## Table of substitution energy, change in volume per atom and distance to the site's neighbours for point defects in crystals that contain tin

Calculations with r2SCAN+D3(BJ) in the unnamed plane-wave code gave the substitution energy, change in volume per atom and distance to the site's neighbours of the 10 point defects in crystals that contain tin shown below.

| crystal | crystal structure | defect | substitution energy (eV) | change in volume (%) | mean distance to neighbours (Å) |
|---|---|---|---|---|---|
| ZrSnTe4 | P-3m1 | In-doped, cell of 24 atoms | -0.173 | -0.232 | 2.939 |
| SnSe2 | CdI2 type | Na-doped, cell of 27 atoms | 1.355 | -3.040 | 2.900 |
| Pt2Sn3S10 | C2/m | Br-doped, cell of 45 atoms | 0.527 | 0.801 | 2.840 |
| MgSnAs2 | R3m | Te-doped, cell of 28 atoms | -0.316 | 2.490 | 2.777 |
| HfSn3S8 | Cm | Sb-doped, cell of 24 atoms | 1.136 | 0.111 | 2.608 |
| BeCdSn2As4 | I-42m | Mg-doped, cell of 40 atoms | -0.376 | 2.223 | 2.538 |
| Ge3Sn | Pmn2_1 | As-doped, cell of 32 atoms | 0.316 | -0.703 | 2.527 |
| Hf2TaSnS8 | P3m1 | Ti-doped, cell of 48 atoms | 0.977 | -0.971 | 2.450 |
| SnO | P4/nmm | Y-doped, cell of 32 atoms | -3.473 | -2.233 | 2.204 |
| CdSn5O6 | Pmm2 | N-doped, cell of 24 atoms | 3.432 | 0.471 | 2.168 |

The highest substitution energy in the table belongs to N-doped CdSn5O6 (3.432 eV), the lowest to Y-doped SnO (-3.473 eV). Sorting by change in volume per atom gives no consistent order in substitution energy.

All defects are taken as neutral, and their energies are for atoms exchanged with the pure elements.